## Computed formation energy and lattice parameter a of selected crystals of space group Ccce

This table lists the formation energy and lattice parameter a of 7 crystals of space group Ccce, calculated with PET-OMAD-S in UPET. Mean atomic masses are included for reference. They follow from the formula of each crystal.

```
crystal	mean atomic mass (u)	formation energy (eV/atom)	a (Å)
PtPb4	205	-0.108	6.700
ZnAl4	35	0.115	5.548
AgSn4	117	-0.006	6.499
PdSn4	116	-0.294	6.436
AuSn4	134	-0.114	6.517
In4Cu	105	0.017	6.174
PdPb4	187	-0.126	6.696
```

Sorted by the mean atomic mass, the crystals appear in exactly the same order as when sorted by the lattice parameter a. Of the crystals listed, PtPb4 has the largest lattice parameter a (6.700 Å) and ZnAl4 the smallest (5.548 Å).